Listed below are 6 crystals of space group C2/m together with their minimum direct gaps. The values come from PBE+U calculations performed in Quantum ESPRESSO 7.5. The crystal structures used here had previously been relaxed with PBE. The mean atomic mass requires no calculation beyond the chemical formula of each crystal.

| crystal | mean atomic mass (u) | minimum direct gap (eV) |
|---|---|---|
| Ti3Bi4O12 | 61.66 | 2.592 |
| AlInCu2O4 | 41.61 | 1.516 |
| AlGaCu2O4 | 35.97 | 1.943 |
| ScAlCu2O4 | 32.88 | 2.478 |
| Mg3Zn2O5 | 28.37 | 3.203 |
| TiO2 | 26.62 | 3.384 |

Among the crystals listed, TiO2 has the largest minimum direct gap, at 3.384 eV, while AlInCu2O4 has the smallest, at 1.516 eV. Taken as a whole, the entries with a higher mean atomic mass show a smaller minimum direct gap in most cases.

The trend does not hold for Ti3Bi4O12 and AlGaCu2O4. Although the mean atomic mass of Ti3Bi4O12 is higher (61.66 u compared with 35.97 u), its minimum direct gap of 2.592 eV is larger than the 1.943 eV of AlGaCu2O4. For the 3 entries that contain copper, the minimum direct gap averages 1.979 eV. The corresponding mean for the other entries is 3.060 eV. Whether all of these crystals can actually be made is not shown by such calculations, and some are known only on paper.